# Calculated densities for crystals that contain carbon

We calculated the densities of 17 crystals that contain carbon with PBE, using Quantum ESPRESSO. The results are listed below. No calculation is needed for the mean atomic mass, since the formula determines it. Calculations of this kind do not show whether all of these crystals can be made. Some of them exist only on paper.

```
crystal	density (g/cm³)	mean atomic mass (u)
CO2 (P6_322)	2.7	14.7
Na2MgC2O6 (R-3)	2.6	17.3
CaC2 (I4/mmm)	2.2	21.4
Ca6SiCO2 (Fm-3m)	2.6	31.3
Ti4AlCdC2 (P-6m2)	5.1	44.4
RuCS (Pmn2_1)	6.8	48.4
Hf2Ti3C2N3 (Imm2)	8.7	56.7
Mn2FeSnC (P4/mmm)	8.4	59.3
Rb2PdC2 (P-3m1)	3.7	60.3
SiGe8C (Imm2)	4.9	62.1
Zr6Hf2C3N5 (C2)	8.5	63.1
Ti2WMoCN (Imm2)	8.8	66.9
Ta5VC6 (Pmmm)	13.1	85.6
Hf2CN (C2/m)	13.1	95.7
HfTa3C4 (Pmmm)	13.9	96.2
Ta5Al2C3 (R-3m)	12.0	99.5
Ge2Pb3C (P3m1)	7.5	129.8
```

Of all entries, HfTa3C4 has the highest density (13.9 g/cm³) and CaC2 the lowest density (2.2 g/cm³). Crystals with a higher density mostly have a higher mean atomic mass as well. Ti2WMoCN and Ge2Pb3C go against this tendency. Ti2WMoCN has the higher density (8.8 g/cm³ against 7.5 g/cm³), yet its mean atomic mass is lower: 66.9 u against 129.8 u. The volume per atom is 28.600 Å³ for Ge2Pb3C and 12.667 Å³ for Ti2WMoCN. This difference more than makes up for the heavier atoms of Ge2Pb3C, which is why Ge2Pb3C has the lower density. Averaged over the 3 crystals that contain tantalum, the density is 13.0 g/cm³. For the rest it is 6.1 g/cm³.